Take 12 crystals of space group R-3m that contain sulfur. Their density and lattice parameter a were worked out with LDA in GPAW 26.7.0, and that is what the table shows. The mean atomic mass column is different from the others, since it comes straight from the formula rather than from any calculation.

```
crystal  density (g/cm³)  mean atomic mass (u)  a (Å)
BS                 2.738                 21.44   3.01
NaTiS2             3.312                 33.74   3.44
RbLaS2             4.166                 72.12   4.23
NaInS2             4.212                 50.48   3.76
Sb2S3              4.984                 67.94   3.84
NaLuS2             5.364                 65.52   3.81
AlAuS2             6.419                 72.02   3.48
TaS2               7.342                 81.69   3.29
AgBiS2             7.678                 95.24   3.96
TlBiS2             7.901                119.37   4.05
LuTlS2             7.981                110.87   3.82
Pb2SO              9.428                115.61   3.86
```

- Looking across the table, a higher mean atomic mass tends to come with a higher density.
- The tendency does not hold for every pair. RbLaS2 has the higher mean atomic mass (72.12 u against 65.52 u for NaLuS2), yet its density of 4.166 g/cm³ is lower than that of NaLuS2, at 5.364 g/cm³.
- You might expect the heavier atoms of RbLaS2 to make it the denser of the two, but each atom there occupies 28.75 Å³, compared with 20.28 Å³ in NaLuS2, and that is why RbLaS2 comes out less dense.
- If you split the table, the 3 crystals that contain sodium come to a mean density of 4.296 g/cm³, and the rest to 6.515 g/cm³.
- If you run down the column, Pb2SO has the highest density at 9.428 g/cm³, and BS has the lowest at 2.738 g/cm³.